For 15 crystals that contain ruthenium we computed the volume per atom and Young's modulus with PBEsol in VASP 6.6.1, and the results are collected in the table.

```
crystal      structure  volume per atom (Å³)  Young's modulus (GPa)
NiRuSi2         Pmc2_1                  12.6                    294
Zr2RuN        P6_3/mmc                  14.8                    226
AlRu3Si2         P-3m1                  12.5                    327
CuRu5            P-6m2                  13.1                    390
Co2RuMo         P4/mmm                  12.0                    422
TaCoRhRu          Pmmm                  13.4                    382
Ru3OsSi4         Im-3m                  12.4                    325
GaRu2P            P2_1                  13.5                    225
Ta3NbRu4Sb4      P-43m                  19.1                    199
HfPtRuSi2        I-4m2                  15.2                    248
NbRu2Mo         P4/mmm                  14.9                    222
LuZrRu2        Heusler                  17.3                    202
TaAlCoRu          P4mm                  13.6                    251
RuWO5             Amm2                  12.8                    242
Nb2FeRuSb2       P-4m2                  18.1                    204
```

In the Young's modulus column the two ends are Co2RuMo and Ta3NbRu4Sb4: Co2RuMo has the highest Young's modulus with 422 GPa, and Ta3NbRu4Sb4 the lowest Young's modulus with 199 GPa. The volume per atom and the Young's modulus broadly run against each other here. Where the volume per atom is larger, the Young's modulus is mostly lower. The tendency does not hold for CuRu5 and Ru3OsSi4. The volume per atom of CuRu5 is larger, 13.1 Å³ compared with 12.4 Å³, but its Young's modulus, 390 GPa, is higher than that of Ru3OsSi4, 325 GPa.